For this part of the report, 11 point defects in crystals that contain caesium were calculated with MACE-MPA-0+D3(BJ) in MACE 0.3.16, and their defect formation energy, maximum shift of a host atom and outward shift of the neighbours are given in the table.

| crystal | crystal structure | defect | defect formation energy (eV) | max. shift of a host atom (Å) | mean outward shift of neighbours (Å) |
|---|---|---|---|---|---|
| Cs2PbO3 | Cmcm | O vacancy (3-fold site), cell of 35 atoms | 1.576 | 0.339 | -0.25 |
| CsAgO | I4/mmm | O vacancy, cell of 35 atoms | 3.291 | 0.142 | -0.10 |
| Cs2SiAs2 | Ibam | Cs vacancy, cell of 29 atoms | 1.433 | 0.275 | -0.06 |
| CsYCdSe3 | Cmcm | Cd vacancy, cell of 35 atoms | 2.122 | 0.146 | -0.04 |
| Cs2Rb2BrCl3 | Pmm2 | Cl-on-Br antisite, +0.8% biaxial strain in the (100) plane, cell of 32 atoms | -0.271 | 0.067 | -0.04 |
| Cs2ZrI3Br3 | R3m | Cs vacancy (site 2 of 2), cell of 35 atoms | 3.782 | 0.072 | 0.02 |
| CsRbSnI6 | F-43m | Cs-on-Rb antisite, cell of 36 atoms | -0.261 | 0.025 | 0.02 |
| Cs2NaAlCl6 | Fm-3m | Cs vacancy, cell of 29 atoms | 4.981 | 0.223 | 0.07 |
| CsBr | I4/mmm | Cs vacancy, −1.5% biaxial strain in the (001) plane, cell of 31 atoms | -1.103 | 0.127 | 0.12 |
| CsK3Cl4 | Pm-3m | Cl vacancy (next to 6 K), cell of 31 atoms | 4.391 | 0.140 | 0.14 |
| Cs2Se | Pnma | Cs vacancy (3-fold site), cell of 23 atoms | 1.129 | 0.465 | 0.32 |

At the top end, the maximum shift of a host atom of the Cs vacancy in Cs2Se was 0.465 Å. At the bottom end was the Cs-on-Rb antisite in CsRbSnI6, with a maximum shift of a host atom of 0.025 Å. I looked for a link between defect formation energy and maximum shift of a host atom but found none that was clear in these data. For the 3 crystals that contain bromine, the mean maximum shift of a host atom came to 0.089 Å, compared with 0.219 Å for all the others.